### Distance to the site's neighbours and maximum gap near the Fermi level of point defects in crystals that contain oxygen

This entry collects calculated values of the distance to the site's neighbours and maximum gap near the Fermi level for 17 point defects in crystals that contain oxygen. All calculations were carried out in the unnamed code at the PBE level.

```
crystal     crystal structure                                                                defect  mean distance to neighbours (Å)  max. gap near the Fermi level (eV)
NaMnO2                   P2/c                                            Zn-doped, cell of 32 atoms                            2.022                               0.217
Ti2MnNiO6                  R3                                            Cu-doped, cell of 40 atoms                            2.214                               0.346
PbTiO3                   Cmm2    P-doped, −2.4% biaxial strain in the (110) plane, cell of 40 atoms                            2.374                               0.410
AlGaCu2O4               P-3m1                                            Hg-doped, cell of 32 atoms                            2.182                               0.470
AlFe2BiO6                  R3                                            Ti-doped, cell of 40 atoms                            2.048                               0.520
Mg2Zn3O5                 Imm2                                            Cu-doped, cell of 30 atoms                            2.007                               0.553
LiAuO                  I4/mmm                                                                25% Pb                            2.632                               0.635
SrTiO3                    R3m                                            Fe-doped, cell of 35 atoms                            1.956                               0.984
MgZn3O4                  I222    F-doped, −1.5% biaxial strain in the (100) plane, cell of 32 atoms                            2.185                               1.149
Ta2O5                    Cmmm                                                                  2% N                            2.088                               1.281
RbScO2               P6_3/mmc  Pb-doped, −4.5% biaxial strain in the (0001) plane, cell of 32 atoms                            2.305                               1.417
MgZnSiGeO6                 R3                                            Sb-doped, cell of 40 atoms                            2.303                               2.113
ZrHfTi2O8                Pmm2                                            Nb-doped, cell of 24 atoms                            2.015                               2.275
Al2O3                    C2/m                                                              8.33% Ge                            1.913                               2.382
NaLaO2               I4_1/amd                                            Ca-doped, cell of 32 atoms                            2.335                               2.943
ScPO4                     I-4                                            Pb-doped, cell of 24 atoms                            2.266                               4.071
Y2O3                    P-3m1                                            La-doped, cell of 45 atoms                            2.487                               4.133
```

For this set of crystals, knowing the distance to the site's neighbours gives little indication of the maximum gap near the Fermi level. A mean distance to the site's neighbours of 2.048 Å is found for the 3 entries that contain aluminium, compared with 2.228 Å for the rest of the table.

Although the distance to the site's neighbours of Zn-doped NaMnO2 (2.022 Å) is close to that of Nb-doped ZrHfTi2O8 (2.015 Å), their maximum gap near the Fermi level values, 0.217 eV and 2.275 eV, are distinctly different. Among the crystals listed, LiAuO with 25% Pb has the largest distance to the site's neighbours, at 2.632 Å, and Al2O3 with 8.33% Ge the smallest, at 1.913 Å.